The table below lists the bulk modulus, Fermi velocity, volume per atom and density of states near the Fermi level of 7 crystals with the rock-salt structure, as calculated with r2SCAN+rVV10 in VASP.

```
crystal  bulk modulus (GPa)  mean Fermi velocity (×10⁵ m/s)  volume per atom (Å³)  DOS within 0.2 eV of the Fermi level (states/eV per atom)
VN                    345.3                             4.4                  8.64                                                       0.81
TiAs                  127.6                             4.6                 17.23                                                       0.75
ZrSi                  118.1                             4.7                 19.59                                                       0.22
TiN                   301.4                             7.4                  9.47                                                       0.40
ZrAs                  129.0                             7.7                 20.22                                                       0.48
InTe                   49.3                             9.6                 29.76                                                       0.47
HfN                   296.7                            11.3                 11.43                                                       0.29
```

The volume per atom ranges from 8.64 Å³ for VN to 29.76 Å³ for InTe. As a rule, the crystals with the higher bulk modulus are those with the smaller volume per atom. An exception is found in ZrAs and TiAs: ZrAs has the higher bulk modulus of the two (129.0 GPa against 127.6 GPa), yet its volume per atom is larger than that of TiAs (20.22 Å³ against 17.23 Å³). Averaged over the 3 crystals that contain nitrogen, the volume per atom is 9.85 Å³, and averaged over the others, 21.70 Å³.